# Calculated mean nearest-neighbour distance and density of states near the Fermi level of films with (11-20) faces

The table lists the mean nearest-neighbour distance and density of states near the Fermi level of 10 films with (11-20) faces, calculated with PBEsol in the unnamed code.

```
crystal            crystal structure                    film  mean nearest-neighbour distance (Å)  DOS within 0.2 eV of the Fermi level (states/eV per atom)
Ta2N(11-20)                    P-31m                   5.3 Å                                 2.07                                                       0.86
Ta2C(11-20)                     R-3m                   4.6 Å                                 2.09                                                       0.77
MnNiSb2(11-20)                     –  8 Å, Ni at the surface                                 2.53                                                       0.77
TiNbAl2Ru4(11-20)               R-3m                   6.4 Å                                 2.55                                                       0.67
ZrNb3C4(11-20)                  R-3m                   4.8 Å                                 2.17                                                       0.60
Zr2CN(11-20)                    R-3m                   6.5 Å                                 2.15                                                       0.52
Hf3N2(11-20)                    R-3m                   9.6 Å                                 2.16                                                       0.49
HfTaC2(11-20)                   R-3m                   4.8 Å                                 2.17                                                       0.47
Al3Cu4(11-20)                   R-3m                   6.7 Å                                 2.48                                                       0.34
TaSiC2(11-20)                    R3m                   8.0 Å                                 1.90                                                       0.24
```

The mean nearest-neighbour distance is largest for TiNbAl2Ru4(11-20) and smallest for TaSiC2(11-20). No consistent trend connects the density of states near the Fermi level with the mean nearest-neighbour distance in this table.